### Computed mean nearest-neighbour distance, longitudinal speed of sound, elastic constant C33 and density for crystals of space group P-6m2

Here are the calculated mean nearest-neighbour distance, longitudinal speed of sound, elastic constant C33 and density of 15 crystals of space group P-6m2. Method: MACE-MPA-0, run in MACE.

\begin{tabular}{lrrrr}
\hline
crystal & mean nearest-neighbour distance (Å) & longitudinal speed of sound (km/s) & C33 (GPa) & density (g/cm³) \\
\hline
Lu2ScAlO6 & 2.0096 & 6.1 & 223.57 & 7.0 \\
VRuN2 & 2.0848 & 7.7 & 511.12 & 8.1 \\
TaVN2 & 2.1416 & 6.0 & 529.68 & 10.9 \\
Nb2W3C2N3 & 2.1879 & 6.1 & 606.36 & 12.8 \\
Nb4WC2N3 & 2.2190 & 8.0 & 695.98 & 9.4 \\
Zr2HfTaN4 & 2.2501 & 6.7 & 506.72 & 10.7 \\
W2P3 & 2.3445 & 5.8 & 478.21 & 9.9 \\
MnCo3 & 2.4637 & 5.8 & 363.36 & 9.0 \\
Co2NiCu & 2.4846 & 5.7 & 346.83 & 8.9 \\
Sc2GaInS6 & 2.5099 & 5.5 & 108.25 & 3.5 \\
AlCo2Ag & 2.5295 & 5.1 & 230.62 & 7.8 \\
CoCu3 & 2.5337 & 4.9 & 249.96 & 8.9 \\
Y2GaInS6 & 2.5394 & 4.8 & 87.37 & 3.8 \\
Fe2CoPt & 2.5442 & 4.4 & 249.68 & 11.6 \\
MgAg6P4 & 2.6778 & 3.6 & 97.84 & 6.8 \\
\hline
\end{tabular}

Across the table, the elastic constant C33 ranges from 87.37 GPa for Y2GaInS6 to 695.98 GPa for Nb4WC2N3. Crystals with a higher longitudinal speed of sound mostly have a higher elastic constant C33 as well.

Not all crystals follow this. Lu2ScAlO6 has a higher longitudinal speed of sound than Co2NiCu, 6.1 km/s against 5.7 km/s. Its elastic constant C33, 223.57 GPa, is still lower than the 346.83 GPa of Co2NiCu. The 5 crystals that contain nitrogen have a mean elastic constant C33 of 569.97 GPa. For the others, the mean is 243.57 GPa. Compare Lu2ScAlO6 and TaVN2. Their longitudinal speed of sound is almost the same, 6.1 km/s and 6.0 km/s, but the elastic constant C33 differs: 223.57 GPa against 529.68 GPa.